## Calculated band gap and effective electron mass of crystals of four elements

Ran 11 crystals of four elements in VASP 6.6.1 with TPSS. The table lists the resulting band gap and effective electron mass. Relaxation was done separately, with r2SCAN. Mean atomic mass was taken from the chemical formula. No calculation involved.

| crystal | band gap (eV) | electron mass (mₑ) | mean atomic mass (u) |
|---|---|---|---|
| Ba2ZrHfO6 (P4/mmm) | 3.42 | 0.51 | 64.0 |
| ZrHfSn2O8 (P2) | 3.28 | 0.40 | 52.9 |
| Hf2NbAlO8 (I-4) | 3.09 | 1.47 | 50.4 |
| ScGe3H3S6 (R3m) | 1.39 | 0.70 | 35.2 |
| Y2MgP2Br2 (R3m) | 1.31 | 0.40 | 60.6 |
| BaSn2PbO6 (Pmm2) | 1.28 | 0.24 | 67.8 |
| HfCd4SnO8 (P2/m) | 1.05 | 0.19 | 62.5 |
| HfPbBi2O6 (Pmm2) | 1.05 | 0.56 | 90.0 |
| Al5InSbAs5 (Pm) | 1.03 | 0.19 | 62.2 |
| Al5InSb5As (Pm) | 0.85 | 0.10 | 77.8 |
| YSc2InN4 (Cmmm) | 0.81 | 0.30 | 43.7 |

Band gap runs from 0.81 eV for YSc2InN4 up to 3.42 eV for Ba2ZrHfO6. Trend: larger effective electron mass, larger band gap. It holds for most rows, not all. HfPbBi2O6 is an exception with respect to ZrHfSn2O8. Its effective electron mass is larger (0.56 mₑ against 0.40 mₑ), but its band gap is smaller (1.05 eV against 3.28 eV). Split the table. The 5 crystals that contain hafnium have a mean band gap of 2.38 eV. The remaining ones have 1.11 eV.